## Crystals that contain iodine: minimum direct gaps

For 13 crystals that contain iodine, we calculated the minimum direct gaps. The calculations used HSE06 and were carried out in VASP. The atomic positions and cells come from an earlier relaxation with PBE. The mean atomic mass comes from the formula alone, not from the calculations.

| crystal | mean atomic mass (u) | minimum direct gap (eV) |
|---|---|---|
| CsRbI8 (Pc) | 123.36 | 2.685 |
| Na2LiSbI6 (P4/m) | 93.61 | 0.474 |
| Li2ScInI6 (Fm-3m) | 93.51 | 2.540 |
| Bi4PIO4 (C2/m) | 105.78 | 1.010 |
| LiAg2SbI6 (P4/m) | 110.58 | 0.417 |
| Mn2BiI (P-6m2) | 111.44 | 1.320 |
| Cs3ScI6 (Fm-3m) | 120.51 | 3.691 |
| Cu2HgI4 (I-42m) | 119.33 | 1.696 |
| Cd2AsI (P3m1) | 106.66 | 0.526 |
| Ca3PI3 (Pm-3m) | 75.99 | 2.170 |
| KMnI3 (P6_3/mmc) | 94.95 | 3.771 |
| BaLi2I4 (P-42m) | 94.12 | 4.808 |
| Sr2H3I (P-3m1) | 50.86 | 3.552 |

At the top of the minimum direct gap scale sits BaLi2I4, with 4.808 eV. At the bottom sits LiAg2SbI6, with 0.417 eV. The mean atomic mass and the minimum direct gap do not follow each other in any obvious way. Na2LiSbI6 and Li2ScInI6 have nearly the same mean atomic mass, 93.61 u and 93.51 u. Their minimum direct gap differs clearly, 0.474 eV against 2.540 eV.